### Calculated density of states near the Fermi level, maximum zone-centre phonon frequency without LO shift and mean nearest-neighbour distance of crystals of two elements

The following table reports calculated density of states near the Fermi level, maximum zone-centre phonon frequency without LO shift and mean nearest-neighbour distance for 13 crystals of two elements. The calculations were made with optB88-vdW, and VASP was used throughout.

| crystal | structure | DOS within 0.2 eV of the Fermi level (states/eV per atom) | max. phonon at Γ, no LO shift (cm⁻¹) | mean nearest-neighbour distance (Å) |
|---|---|---|---|---|
| TaN | WC type | 0.03 | 533.6 | 2.239 |
| LaSb | rock salt | 0.12 | 112.1 | 3.270 |
| CdCu | CsCl type | 0.27 | 149.1 | 2.769 |
| NiSi2 | fluorite | 0.30 | 300.3 | 2.366 |
| HfN | rock salt | 0.31 | 490.7 | 2.266 |
| HfN | zinc blende | 0.33 | 496.6 | 2.123 |
| WMo | CsCl type | 0.54 | 171.6 | 2.749 |
| InC | rock salt | 0.55 | 323.4 | 2.417 |
| LaB2 | P6/mmm | 0.59 | 589.5 | 2.243 |
| FeCo | CsCl type | 0.81 | 227.3 | 2.452 |
| NiMo | Pmma | 0.93 | 244.5 | 2.602 |
| TiMo | Cmmm | 1.16 | 226.3 | 2.655 |
| VFe | CsCl type | 1.38 | 190.8 | 2.482 |

In general, a higher maximum zone-centre phonon frequency without LO shift is accompanied by a smaller mean nearest-neighbour distance, though the relation is not strict. An exception is found in LaB2 and HfN (zinc blende). The maximum zone-centre phonon frequency without LO shift of LaB2 is higher (589.5 cm⁻¹ against 496.6 cm⁻¹), but its mean nearest-neighbour distance, at 2.243 Å, is larger than that of HfN (zinc blende), at 2.123 Å. The maximum zone-centre phonon frequency without LO shift ranges from 112.1 cm⁻¹ for LaSb to 589.5 cm⁻¹ for LaB2.